**Calculated density and volume per atom of crystals of three elements**

Calculated values (PBE, the unnamed code) of the density and volume per atom are listed for 7 crystals of three elements. The mean atomic mass follows directly from the formula and was not calculated.

```
crystal,mean atomic mass (u),density (g/cm³),volume per atom (Å³)
ScSbS3 (P6mm),52.6,3.0,29.3
SrSc3Zn (Cmmm),57.6,3.0,31.8
GaAg3S2 (P6/mmm),76.2,3.9,32.5
RbVSe3 (P4mm),74.7,4.3,28.9
Zn3BeTe4 (P-4m2),89.4,5.4,27.7
InSbO2 (P6/mmm),67.1,5.4,20.6
Al4Co3Ni (P4/mmm),42.9,6.1,11.8
```

In most cases, the crystal with the larger volume per atom has the lower density. GaAg3S2 and ScSbS3 go against this. GaAg3S2 has the larger volume per atom (32.5 Å³ against 29.3 Å³), yet its density is higher: 3.9 g/cm³ against 3.0 g/cm³. Although the volume per atom of GaAg3S2 exceeds that of ScSbS3, GaAg3S2 is denser. Its mean atomic mass is 76.2 u, compared with 52.6 u for ScSbS3, and this difference more than compensates for the larger volume. Though ScSbS3 and RbVSe3 differ little in volume per atom (29.3 Å³ against 28.9 Å³), their densities differ clearly (3.0 g/cm³ against 4.3 g/cm³). Volume per atom: maximum 32.5 Å³ (GaAg3S2), minimum 11.8 Å³ (Al4Co3Ni).